I ran PBEsol calculations in VASP 6.6.1 for 9 films that contain nitrogen, and the table gives the resulting ionisation energy, band gap and electron affinity. I used structures that had been relaxed beforehand with PBE.

```
crystal	crystal structure	film	ionisation energy (eV)	band gap (eV)	electron affinity (eV)
YAl6In2N9(11-20)	–	10 Å, Y at the surface	4.06	1.436	2.63
ScAlN2(11-20)	P3m1	5.0 Å	4.31	1.709	2.61
Mg2SiSnN4(100)	I-4	4.7 Å	4.45	0.721	3.73
InN(11-20)	wurtzite	5.4 Å	5.25	0.351	4.90
ScN(110)	rock salt	6.4 Å	3.56	0.914	2.64
YAlN2(11-20)	R3m	3.4 Å	3.33	1.343	1.99
ZnGeN2(010)	Pna2_1	13.0 Å	6.03	1.496	4.54
AlBPN(11-20)	P3m1	7.9 Å	5.24	1.665	3.57
AlN(11-20)	wurtzite	7.8 Å	5.72	2.645	3.07
```

The ionisation energy ranged from 3.33 eV for YAlN2(11-20) up to 6.03 eV for ZnGeN2(010). There was a general tendency for a larger electron affinity to go with a higher ionisation energy.

This did not hold for Mg2SiSnN4(100) compared with AlN(11-20). With a larger electron affinity of 3.73 eV against 3.07 eV, Mg2SiSnN4(100) still had a lower ionisation energy, 4.45 eV against 5.72 eV. Another exception was ScN(110). Its electron affinity of 2.64 eV was larger than the 2.61 eV of ScAlN2(11-20), but its ionisation energy, 3.56 eV, was lower than the 4.31 eV of ScAlN2(11-20).